# Table of formation energy, volume per atom and density of states near the Fermi level for crystals that contain oxygen

Calculations with LDA in VASP 6.6.1 give the formation energy, volume per atom and density of states near the Fermi level of the 11 crystals that contain oxygen shown in the table.

```
crystal    structure  formation energy (eV/atom)  volume per atom (Å³)  DOS within 0.2 eV of the Fermi level (states/eV per atom)
BaNbSO2       P4/mmm                     -2.5563                 16.32                                                       0.26
TiSn2BiO6      Fm-3m                     -1.7727                 13.55                                                       0.20
ZrNbPb2O6     P4/mmm                     -2.5624                 13.42                                                       0.35
K2TaBiO6      P4/mmm                     -2.2209                 13.41                                                       0.23
HfNbPb2O6     P4/mmm                     -2.6168                 13.24                                                       0.35
ZrRuPb2O6       Pmm2                     -2.0306                 12.97                                                       0.43
NaSrSn2O6       Cmmm                     -2.1103                 12.75                                                       0.62
Sr2RuSnO6       I4/m                     -2.3658                 12.32                                                       0.51
KBaTi2O6      P4/mmm                     -3.0899                 12.04                                                       0.49
Ca2TiRuO6     P4/mmm                     -2.8524                 11.07                                                       0.32
HfTiFe2O6         R3                     -2.6256                  9.91                                                       0.61
```

Crystals with a larger volume per atom generally have a lower density of states near the Fermi level. Although the volume per atom of ZrRuPb2O6 is larger than that of Ca2TiRuO6 (12.97 Å³ against 11.07 Å³), its density of states near the Fermi level is higher (0.43 states/eV per atom against 0.32 states/eV per atom). The comparison of NaSrSn2O6 with KBaTi2O6 also runs counter to the tendency. The volume per atom of NaSrSn2O6 is larger (12.75 Å³ against 12.04 Å³), while its density of states near the Fermi level (0.62 states/eV per atom) is higher than that of KBaTi2O6 (0.49 states/eV per atom). The volume per atom of ZrRuPb2O6 (12.97 Å³) is close to that of NaSrSn2O6 (12.75 Å³), while the density of states near the Fermi level is 0.43 states/eV per atom and 0.62 states/eV per atom respectively.